**Comparing formation energy and density in crystals that contain gallium**

The table below collects the formation energy and density for 14 crystals that contain gallium, computed with r2SCAN in VASP.

| crystal | structure | formation energy (eV/atom) | density (g/cm³) |
|---|---|---|---|
| Ga7Sb2P5 | R3m | −0.361 | 4.665 |
| GaNi | CsCl type | −0.377 | 8.954 |
| Ga2TeS | Fmmm | −0.355 | 4.863 |
| Sc2GaInN4 | Cm | −1.085 | 6.068 |
| GaIn5Sb6 | P3m1 | −0.217 | 5.558 |
| AlGaBi4Sb6 | Pm | 0.040 | 7.126 |
| Ga4InSb5 | R3m | −0.214 | 5.528 |
| Al2Ga3Sb4As | Cm | −0.283 | 4.936 |
| GaIn5Sb3As3 | Cm | −0.294 | 5.555 |
| AlGaCu2Te2Se2 | C2 | −0.505 | 5.396 |
| Al2GaSbN2 | Cm | −0.555 | 5.124 |
| GaIn5As5N | P3m1 | −0.146 | 5.562 |
| Ga3In2Sb4As | Cm | −0.257 | 5.551 |
| Ga3InSb4 | I-42m | −0.223 | 5.545 |

There is no obvious connection in this table between the formation energy of a crystal and its density. Of all the crystals here, AlGaBi4Sb6 gives the highest formation energy, 0.040 eV/atom, and Sc2GaInN4 the lowest formation energy, −1.085 eV/atom. Averaging the formation energy over the 3 crystals that contain nitrogen gives −0.595 eV/atom. Over the others it gives −0.277 eV/atom.

Some of these crystals exist only on paper, and calculations of this kind cannot tell whether all of them can be made.